Calculations with PBEsol in the unnamed code give the isotopically pure lattice thermal conductivity at 300 K and shear modulus shown here. The set holds 8 crystals of space group P3m1 that contain phosphorus.

| crystal | lattice thermal conductivity at 300 K, single isotopes (W/(m K)) | shear modulus (GPa) |
|---|---|---|
| Al6As5P | 40.9 | 39 |
| Ga6SbP5 | 23.4 | 42 |
| In2AsP | 30.3 | 28 |
| In6Sb2AsP3 | 8.4 | 24 |
| In6SbP5 | 11.0 | 27 |
| B3SbAsP | 183.1 | 115 |
| Al6SbP5 | 24.6 | 40 |
| In6As5P | 19.0 | 27 |

- Compare the two ends. B3SbAsP shows the highest shear modulus, 115 GPa. In6Sb2AsP3 shows the lowest shear modulus, 24 GPa.
- Isotopically pure lattice thermal conductivity at 300 K and shear modulus tend to move together. Where the isotopically pure lattice thermal conductivity at 300 K is higher, the shear modulus is mostly higher.
- Al6As5P goes against this. Its isotopically pure lattice thermal conductivity at 300 K is higher than that of Ga6SbP5, 40.9 W/(m K) against 23.4 W/(m K). Yet its shear modulus is lower: 39 GPa against 42 GPa.
- In the series Al6SbP5 40 GPa, Ga6SbP5 42 GPa, In6SbP5 27 GPa, only one element is replaced, down the same group. The shear modulus goes up at some steps and down at others.
- The 4 crystals that contain indium have a mean shear modulus of 26 GPa. The others average 59 GPa.